The table below lists the density of states near the Fermi level and work function of 17 films with (100) faces, all calculated with PBEsol in Quantum ESPRESSO.

| crystal | crystal structure | film | DOS within 0.2 eV of the Fermi level (states/eV per atom) | work function (eV) |
|---|---|---|---|---|
| CoCuAg2(100) | Ama2 | 6.5 Å | 1.122 | 4.8 |
| Fe2CoNi(100) | I-4m2 | 3.5 Å | 1.105 | 4.4 |
| Ru2AsP(100) | Pmn2_1 | 6.4 Å | 0.845 | 4.9 |
| ZrIr2MoSi2(100) | Pmn2_1 | 5.7 Å | 0.801 | 4.6 |
| TiNbSi4(100) | Pmma | 3.6 Å | 0.712 | 4.4 |
| Al2CoCu(100) | Pmn2_1 | 6.2 Å | 0.697 | 4.8 |
| Ti2SiGe(100) | C2/m | 6.5 Å | 0.689 | 3.7 |
| NbAl3(100) | – | 8 Å, Al at the surface | 0.599 | 4.4 |
| HfTiSi2(100) | – | 7 Å, Ti at the surface | 0.598 | 3.8 |
| Ti2AlCo4Ag(100) | Cmmm | 15.1 Å | 0.567 | 4.5 |
| InNi2Sb(100) | Pmn2_1 | 7.6 Å | 0.545 | 4.5 |
| ScTaB2(100) | Pmn2_1 | 6.3 Å | 0.412 | 3.7 |
| CrO2(100) | P4_2/mnm | 8.8 Å | 0.372 | 6.0 |
| Pt2SiGe(100) | Pmn2_1 | 9.1 Å | 0.372 | 4.9 |
| AlCu(100) | C2/m | 10.8 Å | 0.317 | 4.1 |
| RuB2(100) | – | 7 Å, Ru at the surface | 0.295 | 5.0 |
| VGeO4(100) | Cmmm | 12.7 Å | 0.259 | 6.2 |

Between the work function and the density of states near the Fermi level no clear relation can be seen in this table. Among the 4 crystals that contain cobalt, the mean density of states near the Fermi level is 0.873 states/eV per atom. The remaining crystals have a mean of 0.524 states/eV per atom.